Worked example: volume per atom and density of crystals that contain indium

The following table collects the volume per atom and density for 11 crystals that contain indium. Every entry comes from a calculation with vdW-DF-C09 in SIESTA.

```
crystal             volume per atom (Å³)  density (g/cm³)
NbInSi2O8 (I-4m2)                   10.7             5.05
Al2In3N5 (Cm)                       13.5             5.76
Ga2In3N5 (Cm)                       14.1             6.54
In2CdO4 (spinel)                    14.1             6.81
InCuAgIr (Pmmm)                     15.6            12.69
InAg3 (Cu3Au type)                  17.8            10.22
Nb6InCd (Pm-3)                      18.2             8.95
InF3 (ReO3 type)                    18.2             3.91
NbInP2Br2 (P2/m)                    24.3             4.90
InBiTeSe2 (R3m)                     28.9             6.99
In2SbP (P3m1)                       30.5             5.21
```

There is no obvious tendency linking volume per atom and density among these crystals. Density follows from two numbers: the mean atomic mass and the volume per atom. Dividing the first (in u) by the second (in Å³) and multiplying by 1.6605 gives g/cm³. If we sort by volume per atom, In2SbP comes out on top with 30.5 Å³ and NbInSi2O8 ends up last with 10.7 Å³.